I ran PBEsol calculations in FLEUR MaX-R8.1 for 11 crystals that contain tantalum, and the table collects their densities of states near the Fermi level. The mean atomic mass is not a calculated result. It follows from the formula.

```
crystal             mean atomic mass (u)  DOS within 0.2 eV of the Fermi level (states/eV per atom)
Sr2TiTaO6 (P4/mmm)                    50                                                      0.198
TaMoO4 (Cmmm)                         57                                                      0.535
TaNb2VN4 (R-3m)                       59                                                      0.578
TaVC2 (P4/mmm)                        64                                                      0.494
TaAl6W (P4/mmm)                       66                                                      0.592
ZrTaCN (R3m)                          75                                                      0.298
Ta3Nb2P5 (Cm)                         88                                                      0.163
Ta3MoN2 (P3m1)                       111                                                      0.494
TaNb (Cmmm)                          137                                                      1.370
Ta2ReW3 (Cmm2)                       183                                                      0.525
TaW7 (P2/m)                          183                                                      0.404
```

Density of states near the Fermi level ranges from 0.163 states/eV per atom for Ta3Nb2P5 up to 1.370 states/eV per atom for TaNb. Density of states near the Fermi level does not follow mean atomic mass in any obvious way in these data.